**Films with (11-20) faces and their work function, density of states near the Fermi level and net spin moment per atom**

The table below lists the work function, density of states near the Fermi level and net spin moment per atom of 7 films with (11-20) faces, all calculated at the PBE level with VASP 6.6.1. All structures had been relaxed beforehand at the PBEsol level.

| crystal | crystal structure | film | work function (eV) | DOS within 0.2 eV of the Fermi level (states/eV per atom) | net moment per atom (μB) |
|---|---|---|---|---|---|
| MnSb(11-20) | – | 8 Å, Mn at the surface | 4.270 | 0.646 | 1.590 |
| Co2NiCu3(11-20) | – | 7 Å, Ni at the surface | 4.418 | 0.998 | 0.606 |
| CoRh(11-20) | R-3m | 9.1 Å | 4.464 | 1.485 | 1.202 |
| NiPd(11-20) | R-3m | 4.0 Å | 4.638 | 1.743 | 0.586 |
| MnNiSb2(11-20) | – | 8 Å, Ni at the surface | 4.730 | 0.766 | 0.574 |
| Co3Ge2(11-20) | P-6m2 | 7.8 Å | 4.802 | 1.026 | 0.459 |
| MnPtSb2(11-20) | – | 8 Å, Pt at the surface | 4.849 | 0.613 | 0.556 |

There is a general tendency for the work function to be smaller in those crystals whose net spin moment per atom is larger. Compare CoRh(11-20) with Co2NiCu3(11-20). With 1.202 μB against 0.606 μB, CoRh(11-20) has a larger net spin moment per atom, yet its work function of 4.464 eV is larger than the 4.418 eV of Co2NiCu3(11-20).